Point defects in crystals that contain beryllium: gap between filled and empty levels and distance to the site's neighbours

This table holds gap between filled and empty levels and distance to the site's neighbours of 10 point defects in crystals that contain beryllium. Each value is an r2SCAN result from the unnamed code.

```
crystal	crystal structure	defect	gap between filled and empty levels (eV)	mean distance to neighbours (Å)
BeCd5Se3S3	P3m1	Cl-doped, cell of 48 atoms	0.000	2.7506
BeCd3Se2S2	Cmm2	In-doped, cell of 32 atoms	0.000	2.6309
BeCdHgSe3	P3m1	Li-doped, cell of 24 atoms	0.000	2.6049
Zn3Be2Te3Se2	R3m	P-doped, cell of 30 atoms	0.000	2.2831
BeAg2SnS4	I-4	Ge-doped, cell of 32 atoms	1.528	2.2456
BeS	zinc blende	6.25% As	0.000	2.2012
BeAg2SnSe4	I-4	Cl-doped, cell of 32 atoms	0.314	2.0064
MgBe3O4	I-42m	Cu-doped, cell of 64 atoms	0.826	1.9136
BaBe3O4	P-62c	F-doped, cell of 64 atoms	0.723	1.8050
KBe2BO3F2	R32	N-doped, cell of 36 atoms	2.426	1.4357
```

Sorting by gap between filled and empty levels brings out an inverse trend. A larger gap between filled and empty levels generally means a smaller distance to the site's neighbours. Ge-doped BeAg2SnS4 and Cl-doped BeAg2SnSe4 go against this. Ge-doped BeAg2SnS4 has the larger gap between filled and empty levels (1.528 eV against 0.314 eV), yet its distance to the site's neighbours is larger: 2.2456 Å against 2.0064 Å. Split the table into the 3 crystals that contain oxygen and the rest. The mean gap between filled and empty levels is 1.325 eV in the first group and 0.263 eV in the second.